# Elastic constant C13, maximum zone-centre phonon frequency without LO shift, elastic constant C33 and Debye temperature for a set of crystals of space group R-3

This table holds the elastic constant C13, maximum zone-centre phonon frequency without LO shift, elastic constant C33 and Debye temperature that I calculated for 13 crystals of space group R-3. The calculations were done with PET-OMAD-S in UPET 0.3.1.

```
crystal	C13 (GPa)	max. phonon at Γ, no LO shift (cm⁻¹)	C33 (GPa)	elastic Debye temperature (K)
MoTe3O12	74.29	884.83	160.1	547.71
Li2NbVO6	89.73	854.60	265.7	732.16
Mg6WSO12	100.69	852.06	246.7	632.10
Mg6WSeO12	91.92	840.81	226.5	602.76
LiPF6	13.01	802.91	54.4	358.86
ZrCu2WO6	156.60	790.17	236.2	464.85
MgSiO3	76.77	774.04	346.5	918.17
LiAsF6	12.41	665.35	50.5	309.04
NaSbO3	25.51	624.03	85.4	379.35
ZrCdO3	89.37	618.66	172.2	375.50
MgSiS3	47.46	465.30	134.8	506.05
Li6InAuS4	16.21	420.44	65.9	158.13
MgSiSe3	38.89	396.17	104.4	315.34
```

Sorting by Debye temperature shows a tendency: the crystals with a higher Debye temperature mostly have a higher maximum zone-centre phonon frequency without LO shift. MgSiO3 and MoTe3O12 are an exception. MgSiO3 has the higher Debye temperature (918.17 K against 547.71 K). Yet its maximum zone-centre phonon frequency without LO shift is lower, at 774.04 cm⁻¹ against 884.83 cm⁻¹.